Summary of calculated density, maximum zone-centre phonon frequency without LO shift and minimum optical phonon frequency in crystals that contain indium

Below are 19 crystals that contain indium with their density, maximum zone-centre phonon frequency without LO shift and minimum optical phonon frequency, each calculated with PBE+D4 using CP2K 2026.2.

| crystal | structure | density (g/cm³) | max. phonon at Γ, no LO shift (cm⁻¹) | min. optical phonon at Γ (cm⁻¹) |
|---|---|---|---|---|
| In2SbAs | P-4m2 | 5.531 | 200 | 39 |
| In2SbAs | P3m1 | 5.526 | 204 | 30 |
| InAgSe2 | I-42d | 5.652 | 206 | 17 |
| InCuSe2 | I-42d | 5.686 | 220 | 62 |
| InSe | R3m | 5.476 | 224 | 36 |
| InSe | P6_3/mmc | 5.419 | 226 | 10 |
| GaIn2SbAs2 | I-4m2 | 5.489 | 237 | 34 |
| ZnIn2Se4 | I-4 | 5.395 | 237 | 66 |
| GaIn2As3 | I-4m2 | 5.421 | 237 | −79 |
| GaInTe2 | R3m | 5.633 | 248 | 36 |
| GaInSe2 | R3m | 5.297 | 268 | 40 |
| In3SbP2 | I-4m2 | 5.090 | 302 | 36 |
| In2AsP | P3m1 | 5.111 | 303 | 41 |
| In5As4P | R3m | 5.335 | 310 | 28 |
| InTlP2 | R3m | 5.915 | 313 | 41 |
| Al3InSb2As2 | Amm2 | 4.478 | 345 | 34 |
| BaInIO2 | Cmcm | 5.238 | 527 | 53 |
| AlIn2AsN2 | P3m1 | 5.772 | 581 | 27 |
| AlIn2Sb2N | P3m1 | 5.477 | 664 | 25 |

Of all the crystals listed, ZnIn2Se4 has the highest minimum optical phonon frequency (66 cm⁻¹) and GaIn2As3 the lowest (−79 cm⁻¹). In this table there is no clear relation between the minimum optical phonon frequency and the density.

Negative values in the frequency table below are how imaginary phonon frequencies are listed. Where one appears, the structure is not stable as given.